Minimum direct gap, elastic constant C11, minimum optical phonon frequency and elastic constant C44 for a set of crystals of space group P-3m1 that contain oxygen

For 11 crystals of space group P-3m1 that contain oxygen, the minimum direct gap, elastic constant C11, minimum optical phonon frequency and elastic constant C44 were calculated with the unnamed code at the r2SCAN level and are given in the table.

| crystal | minimum direct gap (eV) | C11 (GPa) | min. optical phonon at Γ (cm⁻¹) | C44 (GPa) |
|---|---|---|---|---|
| GaInCu2O4 | 1.500 | 200.82 | 44 | 24 |
| AlInCu2O4 | 1.827 | 211.20 | 53 | 27 |
| BaSr2MgGe2O8 | 4.724 | 173.86 | −81 | 52 |
| La2O3 | 4.345 | 212.44 | 102 | 64 |
| Mg2GeO4 | 4.300 | 182.33 | 128 | 69 |
| Ba3ZrPb2O9 | 1.507 | 241.06 | −32 | 84 |
| Y2O3 | 5.200 | 261.57 | 141 | 88 |
| Ba3ZrSn2O9 | 3.768 | 293.75 | 99 | 102 |
| YGa2InO6 | 2.843 | 275.03 | 94 | 107 |
| AlGa2InO6 | 2.948 | 315.32 | 101 | 108 |
| LuGa2InO6 | 2.500 | 288.32 | 80 | 108 |

Crystals with a higher elastic constant C11 mostly also have a higher elastic constant C44. One exception is GaInCu2O4. Its elastic constant C11 is higher than that of BaSr2MgGe2O8 (200.82 GPa against 173.86 GPa), but its elastic constant C44, 24 GPa, is lower than that of BaSr2MgGe2O8, 52 GPa. Although AlInCu2O4 and La2O3 are close in elastic constant C11, at 211.20 GPa and 212.44 GPa, their elastic constant C44 values of 27 GPa and 64 GPa are clearly different. The table reports imaginary phonon frequencies as negative values. Any such value means that the structure is unstable in its present form.